What follows is a table of minimum direct gaps for 10 crystals of space group I-4m2, computed with FLEUR at the LDA level. The geometries come from an earlier relaxation with PBEsol and were kept as they were for the present calculations. The mean atomic mass is included for reference and comes from the formula, not from the calculations.

```json
[
  {"crystal": "AlGa2As3", "mean atomic mass (u)": 65.2, "minimum direct gap (eV)": 0.7},
  {"crystal": "Zn2CdTe3", "mean atomic mass (u)": 104.3, "minimum direct gap (eV)": 0.8},
  {"crystal": "BeCd2Te2S", "mean atomic mass (u)": 86.8, "minimum direct gap (eV)": 0.8},
  {"crystal": "MgCd2Se3", "mean atomic mass (u)": 81.0, "minimum direct gap (eV)": 0.9},
  {"crystal": "MgCd2Te3", "mean atomic mass (u)": 105.3, "minimum direct gap (eV)": 1.0},
  {"crystal": "Al2GaAs3", "mean atomic mass (u)": 58.1, "minimum direct gap (eV)": 1.1},
  {"crystal": "Zn2CdS3", "mean atomic mass (u)": 56.6, "minimum direct gap (eV)": 1.4},
  {"crystal": "Al2GaP3", "mean atomic mass (u)": 36.1, "minimum direct gap (eV)": 1.7},
  {"crystal": "Mg3TeSe2", "mean atomic mass (u)": 59.7, "minimum direct gap (eV)": 1.9},
  {"crystal": "Al2GaN3", "mean atomic mass (u)": 27.6, "minimum direct gap (eV)": 3.2}
]
```

Of all entries, Al2GaN3 has the largest minimum direct gap, at 3.2 eV, while AlGa2As3 has the smallest minimum direct gap, at 0.7 eV. A larger minimum direct gap mostly goes together with a lower mean atomic mass in this set, with some exceptions. One departure from this trend is MgCd2Te3: its minimum direct gap of 1.0 eV is larger than that of AlGa2As3 (0.7 eV), yet its mean atomic mass, 105.3 u, is higher than the 65.2 u of AlGa2As3. In addition, the data set shows Mg3TeSe2 with a larger minimum direct gap than Zn2CdS3 (1.9 eV and 1.4 eV, respectively), and Mg3TeSe2 still ends up with a higher mean atomic mass, 59.7 u as opposed to 56.6 u. The minimum direct gap decreases throughout the series Al2GaN3 3.2 eV, Al2GaP3 1.7 eV, Al2GaAs3 1.1 eV, in which only one element changes, going down its group. Splitting the table into the 5 crystals that contain cadmium and all others gives mean minimum direct gaps of 1.0 eV and 1.7 eV, respectively.